# Formation energy and band gap of crystals of three elements: calculated values

For 8 crystals of three elements, the formation energy and band gap were calculated with PBE, using CP2K. The results are collected in the following table. Unlike the other columns, the mean atomic mass was not calculated but taken from the chemical formula.

```
crystal  structure  mean atomic mass (u)  formation energy (eV/atom)  band gap (eV)
Al5InN6         Pm                 27.81                      -1.116            2.3
Al4CuRu     P4/nmm                 45.42                      -0.255            0.0
WTeO6        Fm-3m                 50.93                      -1.211            0.3
CoAsP         P2_1                 54.94                      -0.336            0.4
BiAsO4      I4_1/a                 57.98                      -1.153            2.5
Ta2VC3        Immm                 74.81                      -0.616            0.0
HfAlCu2       P4mm                 83.14                      -0.222            0.0
LaNiAg       P-62m                101.82                      -0.261            0.0
```

Where the band gap was larger, the formation energy was mostly lower. An exception was found in Al5InN6 and WTeO6. Although the band gap was larger for Al5InN6 (2.3 eV) than for WTeO6 (0.3 eV), the formation energy of Al5InN6 was higher: -1.116 eV/atom against -1.211 eV/atom.